### Calculated minimum direct gaps of crystals that contain magnesium

Using GPAW 26.7.0 with PBE0@PBE, we calculated the minimum direct gaps of 13 crystals that contain magnesium. The table summarizes the values. Before these calculations, the structures were relaxed with PBEsol. The mean atomic mass column follows from the chemical formula and does not depend on the calculations.

| crystal | mean atomic mass (u) | minimum direct gap (eV) |
|---|---|---|
| Mg4TeSe2S (Pmm2) | 52 | 3.51 |
| RbMgBO3 (P6_3/mmc) | 28 | 6.86 |
| MgZn3Te4 (Pm) | 91 | 2.92 |
| CaMgTe2 (P3m1) | 80 | 3.80 |
| MgZn2O3 (Cmc2_1) | 34 | 4.04 |
| MgO (wurtzite) | 20 | 5.79 |
| Mg2ZnCdO4 (Pm) | 36 | 3.51 |
| Mg3Cd3TeS5 (P3m1) | 58 | 1.70 |
| Mg2SeS (R3m) | 40 | 4.37 |
| Mg2Cd4Te5Se (Pmm2) | 101 | 2.59 |
| MgAl4GeN6 (Cm) | 24 | 5.29 |
| CaMgC2O6 (R-3) | 18 | 8.53 |
| MgAgBO3 (P6_3/mmc) | 32 | 3.89 |

The mean atomic mass and the minimum direct gap mostly move in opposite directions. A crystal with a higher mean atomic mass usually has a smaller minimum direct gap. One exception: MgZn3Te4 has a higher mean atomic mass than Mg3Cd3TeS5 (91 u against 58 u), while the minimum direct gap of MgZn3Te4 is larger (2.92 eV against 1.70 eV).

Another exception is Mg2SeS compared with MgAgBO3. The mean atomic mass of Mg2SeS is higher, at 40 u versus 32 u, but its minimum direct gap (4.37 eV) is larger than that of MgAgBO3 (3.89 eV). Of the crystals in the table, 5 contain tellurium. Their mean minimum direct gap is 2.90 eV, while the remaining crystals average 5.29 eV. Of the crystals in the table, CaMgC2O6 has the largest minimum direct gap, at 8.53 eV, and Mg3Cd3TeS5 has the smallest, at 1.70 eV.